For 7 point defects in crystals that contain aluminium, the table reports distance to the site's neighbours and change in volume per atom. All entries come from vdW-DF-cx calculations run in SIESTA.

| crystal | crystal structure | defect | mean distance to neighbours (Å) | change in volume (%) |
|---|---|---|---|---|
| Zn3AlInO6 | R3m | 4.17% Cl | 2.357 | 3.05 |
| Al4GaSb5 | Imm2 | 10% Te | 2.772 | 1.13 |
| Al3InSb4 | P-43m | 25% Ge | 2.560 | -4.68 |
| Al3GaS6 | R3 | 16.7% P | 2.530 | 2.10 |
| Al4Se3S | R3m | Ga-doped, cell of 32 atoms | 2.505 | -0.06 |
| Al5W3 | Pmmm | 20% Cd | 2.891 | 4.78 |
| Al3Ir | P6_3/mmc | 16.7% Ga | 2.775 | 0.41 |

Al5W3 with 20% Cd has the largest distance to the site's neighbours in the table, at 2.891 Å, and Zn3AlInO6 with 4.17% Cl the smallest, at 2.357 Å. In this set, knowing the distance to the site's neighbours of a crystal says little about its change in volume per atom.